Below are 8 crystals of three elements with their band gap, formation energy and density. Every value comes from an r2SCAN+rVV10 calculation in VASP.

| crystal | structure | band gap (eV) | formation energy (eV/atom) | density (g/cm³) |
|---|---|---|---|---|
| MoSnSe4 | P-6m2 | 0.000 | -0.3463 | 6.34 |
| GaBSb2 | P-6m2 | 0.000 | 0.8496 | 4.80 |
| ZrTeSe | P-3m1 | 0.000 | -1.3075 | 5.81 |
| VFeO3 | R3c | 0.000 | -2.1558 | 5.17 |
| ReSnTe4 | P3m1 | 0.000 | 0.1287 | 7.87 |
| InAlN2 | P3m1 | 1.359 | -0.8280 | 5.48 |
| SrPb3O4 | I4mm | 2.162 | -1.6674 | 8.39 |
| GaBN2 | C2/m | 2.759 | -0.5920 | 4.04 |

The highest formation energy belongs to GaBSb2 (0.8496 eV/atom), the lowest formation energy to VFeO3 (-2.1558 eV/atom). No clear connection between the formation energy and the band gap appears among these crystals.